Here are 8 crystals that contain lutetium. The columns show maximum zone-centre phonon frequency without LO shift, mean nearest-neighbour distance and density of states near the Fermi level. These are calculated values. The method is vdW-DF-cx, and the program is SIESTA 5.4.2.

| crystal | max. phonon at Γ, no LO shift (cm⁻¹) | mean nearest-neighbour distance (Å) | DOS within 0.2 eV of the Fermi level (states/eV per atom) |
|---|---|---|---|
| LuTlCu2 (Heusler) | 171.7 | 2.8206 | 0.306 |
| LuMg (CsCl type) | 234.1 | 3.1909 | 1.120 |
| LuIn3 (Cu3Au type) | 143.1 | 3.2154 | 0.422 |
| LiLuCu2 (Heusler) | 376.3 | 2.7615 | 0.673 |
| LuAu (CsCl type) | 103.0 | 3.0126 | 0.475 |
| KLuIrO4 (I4mm) | 715.6 | 2.0710 | 0.681 |
| LuInCu2 (Heusler) | 177.6 | 2.8005 | 0.331 |
| LuH2 (fluorite) | 1246.5 | 2.1519 | 0.191 |

The top value of the maximum zone-centre phonon frequency without LO shift belongs to LuH2: 1246.5 cm⁻¹. The bottom value belongs to LuAu: 103.0 cm⁻¹. The maximum zone-centre phonon frequency without LO shift and the mean nearest-neighbour distance tend to move in opposite directions. A higher maximum zone-centre phonon frequency without LO shift usually comes with a smaller mean nearest-neighbour distance. Not every pair fits. LuMg has the higher maximum zone-centre phonon frequency without LO shift, 234.1 cm⁻¹ compared with 171.7 cm⁻¹ for LuTlCu2. Its mean nearest-neighbour distance, 3.1909 Å, is larger than the 2.8206 Å of LuTlCu2.